Computed Debye temperature and bulk modulus, crystals that contain zinc

I ran PBE calculations in Quantum ESPRESSO for 14 crystals that contain zinc and collected their Debye temperature and bulk modulus in the table below. I did not calculate the mean atomic mass. It is fixed by the formula of each crystal.

\begin{tabular}{lrrrr}
\hline
crystal & structure & elastic Debye temperature (K) & bulk modulus (GPa) & mean atomic mass (u) \\
\hline
ZnTe & zinc blende & 218.4 & 44 & 96.49 \\
Zn3Te2Se & P3m1 & 230.7 & 47 & 88.39 \\
Mg3ZnSe4 & P-43m & 251.0 & 47 & 56.77 \\
Zn6Te4SeS & C222 & 238.5 & 49 & 84.48 \\
MgZn3Se4 & P-43m & 259.1 & 54 & 67.04 \\
Y2ZnCu & Heusler & 278.7 & 66 & 76.68 \\
Mg4ZnS5 & I4/m & 513.5 & 77 & 32.29 \\
Sc2ZnN2F2 & F-43m & 434.7 & 95 & 31.61 \\
ZnIn4CdO8 & F-43m & 379.6 & 126 & 54.65 \\
ZnCdO2 & P4/mmm & 379.7 & 142 & 52.45 \\
Mg4ZnO5 & I4/m & 775.9 & 155 & 24.26 \\
Zn4SiSnO8 & F-43m & 392.3 & 158 & 38.31 \\
MgZnO2 & P4/mmm & 639.6 & 159 & 30.42 \\
ZnNi3C & Pm-3m & 423.6 & 203 & 50.69 \\
\hline
\end{tabular}

On the whole, the mean atomic mass is lower where the Debye temperature is higher. One pair that does not fit is Y2ZnCu (Debye temperature 278.7 K, mean atomic mass 76.68 u) and Mg3ZnSe4 (Debye temperature 251.0 K, mean atomic mass 56.77 u). The Debye temperature of Y2ZnCu is higher, and still its mean atomic mass is higher. Of all entries, Mg4ZnO5 comes out with the highest Debye temperature (775.9 K). The lowest Debye temperature is that of ZnTe, at 218.4 K.